Surface energy and work function for films with (110) faces, as calculated

Here we collect 9 films with (110) faces together with their surface energy and work function. Every value was calculated with PBE, using GPAW.

```
crystal	crystal structure	film	surface energy (J/m²)	work function (eV)
Ni3Se4(110)	C2/m	3.5 Å	0.3	4.956
Si(110)	I4_1/amd	11.9 Å	1.1	4.724
MoSiGe(110)	I4mm	7.0 Å	1.9	4.214
TiTaSi4(110)	F222	6.3 Å	2.4	4.213
ZrHfZn2(110)	P4mm	6.5 Å	1.5	3.782
NaBi(110)	P4/mmm	4.9 Å	0.2	2.995
ZrHfCN(110)	P4/mmm	4.6 Å	1.6	2.572
CsRb(110)	CsCl type	20.3 Å	0.1	2.157
LuH2(110)	fluorite	14.2 Å	1.2	1.982
```

We find no clear connection between the surface energy and the work function of these crystals. The surface energy ranges from 0.1 J/m² for CsRb(110) up to 2.4 J/m² for TiTaSi4(110). The 3 crystals that contain silicon have a mean surface energy of 1.8 J/m², the others one of 0.8 J/m².